# Crystals that contain oxygen: minimum direct gaps

Listed here are 12 crystals that contain oxygen with their minimum direct gaps, calculated at the PBEsol level using FLEUR MaX-R8.1. The geometry of each crystal comes from a prior relaxation with PBE. Unlike the other columns, the mean atomic mass was not calculated but derived from the formula of each crystal.

```json
[
  {"crystal": "BeO", "structure": "rock salt", "mean atomic mass (u)": 13, "minimum direct gap (eV)": 8.293},
  {"crystal": "YTaO4", "structure": "P2/c", "mean atomic mass (u)": 56, "minimum direct gap (eV)": 4.363},
  {"crystal": "Y2O3", "structure": "Ia-3", "mean atomic mass (u)": 45, "minimum direct gap (eV)": 4.010},
  {"crystal": "MgGa2O4", "structure": "spinel", "mean atomic mass (u)": 33, "minimum direct gap (eV)": 3.035},
  {"crystal": "YInO3", "structure": "R32", "mean atomic mass (u)": 50, "minimum direct gap (eV)": 2.624},
  {"crystal": "ZrHfPb2O6", "structure": "P4/mmm", "mean atomic mass (u)": 78, "minimum direct gap (eV)": 2.278},
  {"crystal": "HfSnO4", "structure": "Cmmm", "mean atomic mass (u)": 60, "minimum direct gap (eV)": 2.076},
  {"crystal": "ZrSiSn2O8", "structure": "C2/m", "mean atomic mass (u)": 40, "minimum direct gap (eV)": 2.073},
  {"crystal": "MgSn5O6", "structure": "Cm", "mean atomic mass (u)": 59, "minimum direct gap (eV)": 1.623},
  {"crystal": "RbBiO2", "structure": "R-3m", "mean atomic mass (u)": 82, "minimum direct gap (eV)": 1.559},
  {"crystal": "Pb2Br2O", "structure": "Cmmm", "mean atomic mass (u)": 118, "minimum direct gap (eV)": 1.550},
  {"crystal": "HfSO", "structure": "half-Heusler", "mean atomic mass (u)": 76, "minimum direct gap (eV)": 1.172}
]
```

BeO has the largest minimum direct gap in the table, at 8.293 eV, while HfSO has the smallest, at 1.172 eV. As a tendency, the minimum direct gap and the mean atomic mass run in opposite directions: the crystals whose minimum direct gap is larger mostly have a mean atomic mass that is lower. Compared with ZrSiSn2O8, YTaO4 has a larger minimum direct gap, 4.363 eV against 2.073 eV. Its mean atomic mass, however, is higher: 56 u for YTaO4 and 40 u for ZrSiSn2O8.